The volume per atom and shear modulus of 15 crystals that contain iron were calculated with MACE-MPA-0 in MACE and are tabulated below. The mean atomic mass follows directly from the composition and is not a result of the calculations.

```
crystal      structure  volume per atom (Å³)  shear modulus (GPa)  mean atomic mass (u)
FePdAs2Se2        P2_1                 17.54                 58.9                    78
Ta5NbFe2S12       P321                 16.87                 75.4                    75
FeAu3             C2/m                 16.76                 30.4                   162
Fe3Pd5              Pm                 14.46                 54.9                    87
MnFe4Pd5          P2/m                 14.23                 67.9                    81
Fe2PdRh         P4/mmm                 13.81                 66.1                    80
FeNiPd2         P4/mmm                 13.66                 78.7                    82
FeCuRe2           Pmm2                 13.36                 75.9                   123
FeCo2Ni2Pd3         Pm                 12.99                 77.4                    76
FeCo3            Fm-3m                 11.42                 73.2                    58
Fe3Co6Si2Ge      P-3m1                 11.30                 77.9                    54
Cr3Fe3Ni2N2      P-4m2                 10.57                107.7                    47
Fe2CoMo3B3        Amm2                 10.19                119.6                    55
FeNiC2O6           R-3                  9.69                 49.0                    23
Fe6CoNiB8           Pm                  7.79                140.3                    34
```

Mean atomic mass and volume per atom tend to rise together, a higher mean atomic mass mostly going with a larger volume per atom. The tendency does not hold for FeCuRe2 and Ta5NbFe2S12: the mean atomic mass of FeCuRe2 is higher (123 u against 75 u), while its volume per atom is smaller (13.36 Å³ against 16.87 Å³). Of the crystals listed, FePdAs2Se2 has the largest volume per atom (17.54 Å³) and Fe6CoNiB8 the smallest volume per atom (7.79 Å³).